Table of density and mean nearest-neighbour distance for crystals that contain indium

The table lists the density and mean nearest-neighbour distance of 20 crystals that contain indium, calculated with PBEsol in CP2K 2026.2. The mean atomic mass is not a calculated result but follows from the formula.

| crystal | structure | density (g/cm³) | mean atomic mass (u) | mean nearest-neighbour distance (Å) |
|---|---|---|---|---|
| Y3InC | Pm-3m | 5.613 | 78.7 | 2.64 |
| AlIn4As2P3 | R3m | 4.684 | 72.9 | 2.52 |
| ScInF6 | R-3 | 3.640 | 34.2 | 2.02 |
| Sr3InO | Pm-3m | 4.687 | 78.7 | 2.81 |
| CuInS2 | Ama2 | 4.799 | 60.6 | 2.33 |
| In6SbAs5 | Cm | 5.475 | 98.8 | 2.67 |
| AlGa2InP4 | R3m | 3.861 | 50.6 | 2.39 |
| In4SbAsP2 | Pmm2 | 5.170 | 89.7 | 2.62 |
| In3Cd | P6_3/mmc | 7.581 | 114.2 | 3.26 |
| In2SbAs | Pmn2_1 | 5.511 | 106.6 | 2.70 |
| In3Cu | C2/m | 7.782 | 102.0 | 2.81 |
| Ga2InP3 | Imm2 | 4.376 | 57.9 | 2.39 |
| GaIn5As6 | Cm | 5.442 | 91.1 | 2.58 |
| LiMg2In2Pd3 | P-4m2 | 7.463 | 75.6 | 2.77 |
| MgIn4P4O | P-43m | 4.999 | 62.3 | 2.36 |
| Li2InSbSe4 | I-4m2 | 5.258 | 70.8 | 2.79 |
| InAgSe2 | I-42d | 5.684 | 95.2 | 2.62 |
| Al2In4SbAs5 | Cm | 4.996 | 84.1 | 2.56 |
| InAuSn | Cm | 9.705 | 143.5 | 2.85 |
| AlGaIn2O6 | R3 | 6.340 | 42.2 | 1.99 |

In most cases, a crystal with a higher density also has a higher mean atomic mass. AlGaIn2O6 runs against this: its density is higher than that of Al2In4SbAs5 (6.340 g/cm³ against 4.996 g/cm³), yet its mean atomic mass is lower (42.2 u against 84.1 u). Al2In4SbAs5 has heavier atoms than AlGaIn2O6 and is still less dense. This follows from its larger volume per atom, 27.963 Å³ against 11.061 Å³, with density being mean atomic mass over volume per atom. LiMg2In2Pd3 and In6SbAs5 form a further exception: LiMg2In2Pd3 has the higher density (7.463 g/cm³ against 5.475 g/cm³), yet its mean atomic mass is lower than that of In6SbAs5 (75.6 u against 98.8 u). In6SbAs5 is less dense than LiMg2In2Pd3 although its atoms are heavier. The reason is the larger volume per atom, 29.959 Å³ against 16.811 Å³, since density is the mean atomic mass divided by the volume per atom.